SevenNet 0.13.0 calculations with SevenNet-0 gave the mean nearest-neighbour distance and surface energy of the 11 films that contain aluminium tabulated below.

| crystal | crystal structure | film | mean nearest-neighbour distance (Å) | surface energy (J/m²) |
|---|---|---|---|---|
| Al5Cu4Ag(010) | Cm | 8.2 Å | 2.50 | 0.9 |
| LaAlO3(100) | I4/mcm | 10.8 Å | 1.98 | 1.2 |
| LaAl2Pb2(10-11) | P-3m1 | 7.3 Å | 2.99 | 0.4 |
| AlAs(110) | zinc blende | 10.0 Å | 2.45 | 0.6 |
| AlCo(001) | P2_13 | 9.1 Å | 2.36 | 2.1 |
| ScAlN2(11-20) | P3m1 | 10.0 Å | 1.91 | 1.1 |
| Al9Rh2(001) | P2_1/c | 4.3 Å | 2.43 | 1.3 |
| TiAlCoRu(110) | F-43m | 8.3 Å | 2.48 | 1.9 |
| Al2GaAs3(001) | Immm | 5.6 Å | 2.58 | 0.6 |
| AlGaSbAs(11-20) | R3m | 8.4 Å | 2.50 | 0.4 |
| Al3Cu2(10-11) | R-3m | 9.8 Å | 2.49 | 0.9 |

Of these crystals, LaAl2Pb2(10-11) has the largest mean nearest-neighbour distance, at 2.99 Å, and ScAlN2(11-20) the smallest mean nearest-neighbour distance, at 1.91 Å. Mean nearest-neighbour distance and surface energy tend to run opposite ways: a larger mean nearest-neighbour distance mostly means a lower surface energy. The tendency fails for TiAlCoRu(110) compared with ScAlN2(11-20): mean nearest-neighbour distance 2.48 Å against 1.91 Å, yet surface energy 1.9 J/m² against 1.1 J/m², so its surface energy is higher despite its larger mean nearest-neighbour distance. The same reversal holds for Al5Cu4Ag(010) relative to AlAs(110): a larger mean nearest-neighbour distance (2.50 Å against 2.45 Å) together with a higher surface energy (0.9 J/m² against 0.6 J/m²). With almost equal mean nearest-neighbour distance, 2.45 Å for AlAs(110) and 2.48 Å for TiAlCoRu(110), the two differ clearly in surface energy: 0.6 J/m² against 1.9 J/m².